I calculated the band gaps of 16 crystals that contain titanium with G0W0@PBEsol. The program used was VASP. The results are collected in the table. The crystal structures had been relaxed with PBEsol before these calculations. The calculations did not produce the mean atomic mass. It was worked out from the formula.

| crystal | mean atomic mass (u) | band gap (eV) |
|---|---|---|
| HfTi3O8 (C222) | 37.51 | 3.9 |
| HfTi3Ni4Si4 (P-43m) | 55.77 | 1.1 |
| TiO2 (P4_2/nmc) | 26.62 | 3.9 |
| CaTiO3 (P4mm) | 27.19 | 4.1 |
| TiPdSi (half-Heusler) | 60.79 | 1.0 |
| Mg2ZrTiO6 (R3) | 28.37 | 6.1 |
| BaTiO3 (Amm2) | 46.64 | 3.8 |
| TiSiO4 (F-43m) | 23.32 | 7.3 |
| CaTiO3 (cubic perovskite) | 27.19 | 3.5 |
| TiO2 (Pnma) | 26.62 | 5.1 |
| TiPb2O4 (I4/mmm) | 75.18 | 2.8 |
| Sr2ZrTiO6 (P4mm) | 41.03 | 4.4 |
| Ti4CoIr3Sb4 (P-43m) | 109.51 | 1.3 |
| LaTiAgO4 (I4mm) | 51.23 | 3.2 |
| Zr3TiO8 (P-43m) | 37.46 | 5.3 |
| ZrHfTi2O8 (Pmm2) | 41.12 | 3.8 |

In most cases, a larger band gap goes with a lower mean atomic mass. The trend does not hold for Sr2ZrTiO6 and CaTiO3 (cubic perovskite). Sr2ZrTiO6 has a band gap of 4.4 eV, while CaTiO3 (cubic perovskite) has 3.5 eV. However, Sr2ZrTiO6 has a mean atomic mass of 41.03 u, which is higher than the 27.19 u of CaTiO3 (cubic perovskite). The band gap ranges from 1.0 eV for TiPdSi to 7.3 eV for TiSiO4.